## Computed lattice parameter c and volume per atom of crystals of space group Pnc2

All values in the table below are results of calculations with r2SCAN in the unnamed code. They give the lattice parameter c and volume per atom of 9 crystals of space group Pnc2.

| crystal | c (Å) | volume per atom (Å³) |
|---|---|---|
| HfSnO4 | 5.709 | 12.1 |
| Y4S3O3 | 6.324 | 20.9 |
| ZrHfO4 | 5.733 | 12.4 |
| NbAlO4 | 5.459 | 10.1 |
| SnSiO4 | 5.454 | 9.8 |
| ScTaO4 | 5.685 | 11.6 |
| TaAlO4 | 5.467 | 10.1 |
| TiVO4 | 5.474 | 9.9 |
| ZrTiO4 | 5.625 | 11.3 |

The largest lattice parameter c in the table belongs to Y4S3O3, with 6.324 Å, and the smallest to SnSiO4, with 5.454 Å. The volume per atom and the lattice parameter c tend to rise together across the table. Of NbAlO4 and TiVO4, it is NbAlO4 that has the larger volume per atom (10.1 Å³, against 9.9 Å³ for TiVO4). Its lattice parameter c, however, is smaller: 5.459 Å against 5.474 Å.